# Calculated density, minimum optical phonon frequency, maximum zone-centre phonon frequency without LO shift and mean nearest-neighbour distance for crystals that contain silicon

The following 15 crystals that contain silicon were calculated with PET-OMat-S in UPET 0.3.1. The table gives their density, minimum optical phonon frequency, maximum zone-centre phonon frequency without LO shift and mean nearest-neighbour distance.

```
crystal             density (g/cm³)  min. optical phonon at Γ (cm⁻¹)  max. phonon at Γ, no LO shift (cm⁻¹)  mean nearest-neighbour distance (Å)
TiMoSi3Ge (Amm2)               5.83                              155                                340.18                                2.640
ZrHf4Ta3Si8 (Pmm2)             9.50                              -81                                360.83                                2.661
TiTaSi2 (Pmmm)                 7.73                              -59                                388.55                                2.600
Pt5RuSi5Ge (Pm)               12.01                               51                                394.28                                2.445
Ta2WSi6 (C222)                 9.20                              123                                415.60                                2.564
Co5Pt3Si8 (Cm)                 8.73                               40                                427.04                                2.310
CoW3Si8 (Immm)                 8.63                              -58                                428.52                                2.549
NbMnSi2 (Pmn2_1)               6.21                              121                                430.84                                2.436
VIrSi (P-62m)                 10.72                               87                                434.38                                2.453
TaSi4Ge5 (Cm)                  4.75                               22                                454.20                                2.429
SiGe (P6_3/mmc)                3.81                               65                                459.19                                2.392
Si2Ge (Imma)                   3.33                              102                                488.84                                2.385
Sc2CuSiN4 (P-6m2)              4.18                              110                                630.17                                1.957
Si3SnO8 (Cmmm)                 5.03                              162                                865.61                                1.820
SiC7 (P-43m)                   3.35                              520                               1195.34                                1.636
```

Across the table, Pt5RuSi5Ge is at the top end of the density range with 12.01 g/cm³, and Si2Ge is at the bottom end with 3.33 g/cm³. Ranked by maximum zone-centre phonon frequency without LO shift, the crystals largely fall in the reverse order in density, but the match is not exact. One exception is VIrSi compared with TiMoSi3Ge. Its maximum zone-centre phonon frequency without LO shift of 434.38 cm⁻¹ exceeds the 340.18 cm⁻¹ of TiMoSi3Ge, while its density of 10.72 g/cm³ is higher than the 5.83 g/cm³ of TiMoSi3Ge. The maximum zone-centre phonon frequency without LO shift is almost equal for NbMnSi2 and VIrSi, at 430.84 cm⁻¹ and 434.38 cm⁻¹. Their density differs clearly, with 6.21 g/cm³ against 10.72 g/cm³. In the phonon frequency table, a negative value stands for an imaginary frequency, which indicates that the structure is unstable as given.